What follows are the calculated mean nearest-neighbour distance, minimum optical phonon frequency and maximum zone-centre phonon frequency without LO shift of 13 crystals of space group P4/nmm. The method was PET-MAD-S 1.6, and the program was UPET.

```json
[
  {"crystal": "SrAgSeCl", "mean nearest-neighbour distance (Å)": 2.857, "min. optical phonon at Γ (cm⁻¹)": 45.71, "max. phonon at Γ, no LO shift (cm⁻¹)": 255},
  {"crystal": "ThCu2Pb2", "mean nearest-neighbour distance (Å)": 2.767, "min. optical phonon at Γ (cm⁻¹)": -44.31, "max. phonon at Γ, no LO shift (cm⁻¹)": 212},
  {"crystal": "NaAlSi", "mean nearest-neighbour distance (Å)": 2.744, "min. optical phonon at Γ (cm⁻¹)": 129.14, "max. phonon at Γ, no LO shift (cm⁻¹)": 400},
  {"crystal": "NaCuSe", "mean nearest-neighbour distance (Å)": 2.677, "min. optical phonon at Γ (cm⁻¹)": 65.50, "max. phonon at Γ, no LO shift (cm⁻¹)": 184},
  {"crystal": "HfSiSe", "mean nearest-neighbour distance (Å)": 2.669, "min. optical phonon at Γ (cm⁻¹)": 89.81, "max. phonon at Γ, no LO shift (cm⁻¹)": 338},
  {"crystal": "YPt2PbP", "mean nearest-neighbour distance (Å)": 2.665, "min. optical phonon at Γ (cm⁻¹)": -51.14, "max. phonon at Γ, no LO shift (cm⁻¹)": 288},
  {"crystal": "TaPdGe", "mean nearest-neighbour distance (Å)": 2.594, "min. optical phonon at Γ (cm⁻¹)": 87.77, "max. phonon at Γ, no LO shift (cm⁻¹)": 234},
  {"crystal": "NbPdGe", "mean nearest-neighbour distance (Å)": 2.593, "min. optical phonon at Γ (cm⁻¹)": 88.33, "max. phonon at Γ, no LO shift (cm⁻¹)": 274},
  {"crystal": "MoSiAs", "mean nearest-neighbour distance (Å)": 2.547, "min. optical phonon at Γ (cm⁻¹)": 146.83, "max. phonon at Γ, no LO shift (cm⁻¹)": 485},
  {"crystal": "Ge2SeS", "mean nearest-neighbour distance (Å)": 2.466, "min. optical phonon at Γ (cm⁻¹)": -132.81, "max. phonon at Γ, no LO shift (cm⁻¹)": 281},
  {"crystal": "Be2CdGe2", "mean nearest-neighbour distance (Å)": 2.452, "min. optical phonon at Γ (cm⁻¹)": -56.30, "max. phonon at Γ, no LO shift (cm⁻¹)": 554},
  {"crystal": "RuSiGe", "mean nearest-neighbour distance (Å)": 2.421, "min. optical phonon at Γ (cm⁻¹)": 102.58, "max. phonon at Γ, no LO shift (cm⁻¹)": 417},
  {"crystal": "NbCrN", "mean nearest-neighbour distance (Å)": 2.077, "min. optical phonon at Γ (cm⁻¹)": 139.84, "max. phonon at Γ, no LO shift (cm⁻¹)": 623}
]
```

SrAgSeCl has the largest mean nearest-neighbour distance in the table. The smallest belongs to NbCrN. As a rule, the maximum zone-centre phonon frequency without LO shift is lower where the mean nearest-neighbour distance is larger. The tendency does not hold for NaAlSi and TaPdGe. Of the two, NaAlSi has the larger mean nearest-neighbour distance, at 2.744 Å compared with 2.594 Å. But its maximum zone-centre phonon frequency without LO shift of 400 cm⁻¹ is higher than the 234 cm⁻¹ of TaPdGe. Take ThCu2Pb2 and NaAlSi. Their mean nearest-neighbour distance is almost equal, at 2.767 Å and 2.744 Å. Yet the maximum zone-centre phonon frequency without LO shift is 212 cm⁻¹ for one and 400 cm⁻¹ for the other. In the table, a negative frequency stands for an imaginary one. An imaginary frequency means the structure is not stable in this form.